### Crystals of space group R-3m that contain bismuth: calculated shear modulus and elastic constant C44

Using VASP 6.6.1 at the PBE level, we calculated the shear modulus and elastic constant C44 of 10 crystals of space group R-3m that contain bismuth. The results are tabulated below.

<table>
<tr><th>crystal</th><th>shear modulus (GPa)</th><th>C44 (GPa)</th></tr>
<tr><td>CsLi6BiO6</td><td>51</td><td>47.71</td></tr>
<tr><td>NaLi6BiO6</td><td>26</td><td>36.86</td></tr>
<tr><td>NaBiF4</td><td>23</td><td>20.70</td></tr>
<tr><td>LiBiTe2</td><td>18</td><td>16.45</td></tr>
<tr><td>TlBiTe2</td><td>17</td><td>23.36</td></tr>
<tr><td>Bi</td><td>11</td><td>6.15</td></tr>
<tr><td>KBiO2</td><td>37</td><td>30.25</td></tr>
<tr><td>InBiN2</td><td>66</td><td>63.01</td></tr>
<tr><td>KBiS2</td><td>23</td><td>23.05</td></tr>
<tr><td>RbLi6BiO6</td><td>48</td><td>47.15</td></tr>
</table>

In terms of shear modulus, the extremes are InBiN2 (66 GPa) and Bi (11 GPa). As a rule, though not in every case, the elastic constant C44 is higher where the shear modulus is higher. The tendency does not hold for NaBiF4 and TlBiTe2. The shear modulus is 23 GPa for NaBiF4 and 17 GPa for TlBiTe2, while the elastic constant C44 is 20.70 GPa and 23.36 GPa respectively, so the elastic constant C44 of NaBiF4 is lower.

These results say nothing about whether every crystal listed can actually be made. Some are known only as calculated structures.